Calculated volume per atom and density for crystals of three elements

The table lists volume per atom and density for 10 crystals of three elements. All values were calculated with PBEsol in VASP.

```
crystal	structure	volume per atom (Å³)	density (g/cm³)
CeTiS2	R-3m	18.0	5.821
TiTa3Co8	P3m1	12.1	12.185
Mg5Zn2Se7	Immm	19.7	4.846
AgAuHg2	Pmm2	18.9	15.522
K3MoBr6	Fm-3m	34.8	3.301
Ru4SiPb3	R3	17.2	12.689
ScTi3N4	Cmmm	9.7	5.235
Ti5C2N3	R-3m	9.5	5.313
CoPt3Si4	P2_1/m	14.0	11.231
LuIr3B2	P6/mmm	13.0	16.434
```

No clear link between density and volume per atom appears here. Mean atomic mass divided by volume per atom gives the density. In u and Å³, multiplying by 1.6605 yields g/cm³. K3MoBr6 has the largest volume per atom in the table, 34.8 Å³. Ti5C2N3 has the smallest volume per atom, 9.5 Å³. The mean volume per atom is 12.3 Å³ for the 4 crystals that contain titanium, and 19.6 Å³ for the rest.